## Crystals of space group Fmm2 that contain germanium compared by lattice parameter c, density and mean nearest-neighbour distance

Using Quantum ESPRESSO 7.5 with PBE, lattice parameter c, density and mean nearest-neighbour distance were calculated for 8 crystals of space group Fmm2 that contain germanium. The table gives the results. The mean atomic mass is not a calculated result. It follows directly from the formula.

| crystal | mean atomic mass (u) | c (Å) | density (g/cm³) | mean nearest-neighbour distance (Å) |
|---|---|---|---|---|
| Cu2GeP2Cl2 | 47.51 | 12.76 | 3.723 | 2.3219 |
| CdRh2GePb2 | 134.21 | 9.63 | 10.743 | 2.7690 |
| Ta10Si3Ge3 | 131.98 | 9.34 | 13.356 | 2.6125 |
| InRh2Ge3 | 89.75 | 8.41 | 8.716 | 2.6558 |
| CdRh2Ge3 | 89.35 | 8.23 | 8.717 | 2.6437 |
| W3SiGe5 | 104.75 | 8.21 | 11.511 | 2.6689 |
| ZnRh2Ge3 | 81.52 | 8.14 | 8.463 | 2.6013 |
| W5Si7Ge3 | 88.91 | 7.99 | 10.417 | 2.6187 |

In general, mean atomic mass and mean nearest-neighbour distance go up together here, with a few departures. Compare Ta10Si3Ge3 with InRh2Ge3. The mean atomic mass of Ta10Si3Ge3 is 131.98 u, that of InRh2Ge3 89.75 u, and yet the mean nearest-neighbour distance of Ta10Si3Ge3 (2.6125 Å) is smaller than that of InRh2Ge3 (2.6558 Å). Between Cu2GeP2Cl2 (2.3219 Å) and CdRh2GePb2 (2.7690 Å) lies the whole spread of mean nearest-neighbour distance in this table.